Crystals of space group P-1 and their computed volumes per atom

For 8 crystals of space group P-1, we calculated volumes per atom with PBE as implemented in VASP 6.6.1, and the results are collected below. The formula alone gives the mean atomic mass, so that column does not depend on the calculations.

| crystal | mean atomic mass (u) | volume per atom (Å³) |
|---|---|---|
| B2C | 11.2 | 7.63 |
| AgPtC2N2 | 59.2 | 14.48 |
| TaSi6 | 49.9 | 16.09 |
| NaP3 | 29.0 | 22.45 |
| Mg | 24.3 | 22.99 |
| SbP | 76.4 | 26.15 |
| GeSnTe3 | 114.8 | 33.17 |
| SiTe | 77.8 | 41.45 |

The largest volume per atom in the table belongs to SiTe (41.45 Å³), the smallest to B2C (7.63 Å³). There is a clear tendency in the table for a larger volume per atom to come with a higher mean atomic mass. Look at Mg and AgPtC2N2 to see that the rule is not strict: Mg has a larger volume per atom (22.99 Å³ against 14.48 Å³), but a lower mean atomic mass (24.3 u against 59.2 u).